### Calculated mean nearest-neighbour distance and surface energy of films that contain silicon

The table below lists the mean nearest-neighbour distance and surface energy of 15 films that contain silicon, all of which were calculated with LDA in VASP 6.6.1.

| crystal | crystal structure | film | mean nearest-neighbour distance (Å) | surface energy (J/m²) |
|---|---|---|---|---|
| In2Si2O7(110) | C2/m | 15.4 Å | 1.71 | 1.126 |
| SiPbC2(11-20) | P3m1 | 3.4 Å | 1.86 | 1.177 |
| Co2NiSi6(11-20) | P-3m1 | 7.5 Å | 2.27 | 1.938 |
| Ni2SiGe(001) | P2_1 | 4.6 Å | 2.31 | 0.945 |
| PdPtSi2(010) | P2_1/m | 5.3 Å | 2.37 | 1.762 |
| MnSiSb2(11-20) | P3m1 | 5.9 Å | 2.40 | 0.257 |
| TaSi(0001) | P6_3/mmc | 14.8 Å | 2.44 | 1.589 |
| ZrTiSi4(010) | Pmmn | 3.6 Å | 2.45 | 1.869 |
| MoSi2(0001) | P6_222 | 8.8 Å | 2.47 | 2.369 |
| TiSi2(010) | Fddd | 6.1 Å | 2.49 | 2.228 |
| Mg2PtSi(10-10) | P6_3/mmc | 7.4 Å | 2.52 | 1.629 |
| W2MoSi5Ge(010) | Fmm2 | 6.8 Å | 2.52 | 2.664 |
| W3Si4Ge2(001) | C2/m | 13.7 Å | 2.55 | 2.274 |
| Ag2HgSiTe4(100) | I-42m | 6.2 Å | 2.55 | 0.484 |
| SrSi(100) | Cmcm | 7.1 Å | 2.79 | 1.079 |

The surface energy and the mean nearest-neighbour distance do not appear to be connected in any clear way for these crystals. Of all the entries, W2MoSi5Ge(010) shows the highest surface energy, namely 2.664 J/m², and MnSiSb2(11-20) the lowest, namely 0.257 J/m².